**Calculated minimum direct gaps of crystals that contain sodium**

For 14 crystals that contain sodium, the minimum direct gaps were calculated with PBE+D3(BJ). The program used was VASP. The table below shows the results. The crystal structures were relaxed beforehand with a different method, PBE. The mean atomic mass in the table is not a result of the calculations. It follows directly from the chemical formula. Some of these crystals exist only on paper. Calculations like these do not show which of them can be made.

| crystal | minimum direct gap (eV) | mean atomic mass (u) |
|---|---|---|
| Na3P (P6_3/mmc) | 0.4 | 25 |
| Na2ClF (P4/mmm) | 5.1 | 25 |
| Na5LiS6 (Amm2) | 1.6 | 26 |
| Na4GeCS6 (Cm) | 1.4 | 31 |
| CsNa2BO3 (Pmmn) | 3.4 | 34 |
| K4NaCl5 (C2/m) | 5.0 | 36 |
| Na2SrSnO4 (P-6m2) | 1.1 | 40 |
| Na2CdSnO4 (P-6m2) | 0.5 | 43 |
| NaCu7O4 (C2/m) | 0.8 | 44 |
| Na2LiGaAs2 (Cmce) | 0.6 | 45 |
| Na2HgO2 (I4/mmm) | 1.9 | 56 |
| NaGaSe2 (I4/mcm) | 1.7 | 63 |
| Na3BiSe3 (P2_13) | 1.9 | 74 |
| NaBiSeS (Pmn2_1) | 1.0 | 86 |

In this table, the mean atomic mass and the minimum direct gap show no clear relation. Of all crystals in the table, Na2ClF has the largest minimum direct gap and Na3P the smallest.